Calculated mean nearest-neighbour distance and band gap for films that contain calcium

For 10 films that contain calcium, the mean nearest-neighbour distance and band gap were calculated with PBE. The calculations were done in Quantum ESPRESSO 7.5. The table shows the results.

```
crystal         crystal structure                    film  mean nearest-neighbour distance (Å)  band gap (eV)
Ca2ClF3(11-20)                R3m                   3.9 Å                               2.2758            5.3
CaF2(111)                fluorite                  15.7 Å                               2.3761            6.7
SrCa2F6(110)                 Immm                  13.0 Å                               2.3950            6.5
CaNi2As2(100)              I4/mmm                   8.2 Å                               2.4493            0.0
CaCu2Si2(100)              I4/mmm                   4.1 Å                               2.4603            0.0
CaMnSi(100)                P4/nmm                   5.9 Å                               2.5641            0.0
CaSi(001)                       –  8 Å, Ca at the surface                               2.7448            0.0
BaCaSi2(001)                    –  8 Å, Ba at the surface                               2.7510            0.0
SrCaSi2(001)                    –  8 Å, Sr at the surface                               2.7536            0.0
CaZrBi2(11-20)               R-3m                   6.5 Å                               3.0267            0.0
```

The columns for mean nearest-neighbour distance and band gap show a trend. The band gap mostly decreases as the mean nearest-neighbour distance increases. One exception can be seen when CaF2(111) is compared with Ca2ClF3(11-20). CaF2(111) has the larger mean nearest-neighbour distance, 2.3761 Å against 2.2758 Å. But its band gap is larger, 6.7 eV against 5.3 eV.